We calculated the band gaps of 11 crystals that contain aluminium with PBE0, using VASP 6.6.1. The results are given in the table. Structural relaxation had been done with r2SCAN before these calculations. Mean atomic masses are taken from the formulas, not from the calculations.

| crystal | structure | mean atomic mass (u) | band gap (eV) |
|---|---|---|---|
| AlGaIn4Sb6 | Cm | 107.2 | 1.10 |
| AlGaBiAs | I2_12_12_1 | 95.2 | 1.16 |
| Al5Ga6InSb9As3 | Cm | 82.9 | 1.65 |
| AlSb | zinc blende | 74.4 | 2.57 |
| Al2GaSb2P | I-4m2 | 66.4 | 1.78 |
| AlB2SbP2 | P3m1 | 38.7 | 1.69 |
| Al5InP4N2 | Pm | 33.5 | 2.05 |
| Sc3Al2InN6 | P-1 | 32.3 | 3.32 |
| AlP | zinc blende | 29.0 | 2.98 |
| Sc2Al2GaN5 | C2/m | 28.4 | 3.15 |
| Al3GaPN3 | Pm | 28.0 | 2.01 |

The largest band gap in the table is that of Sc3Al2InN6, 3.32 eV. The smallest is that of AlGaIn4Sb6, 1.10 eV. There is a tendency for the mean atomic mass to decrease as the band gap increases. The tendency does not hold for Sc3Al2InN6 and Al3GaPN3. Although the band gap of Sc3Al2InN6 is larger (3.32 eV against 2.01 eV), its mean atomic mass is higher (32.3 u against 28.0 u).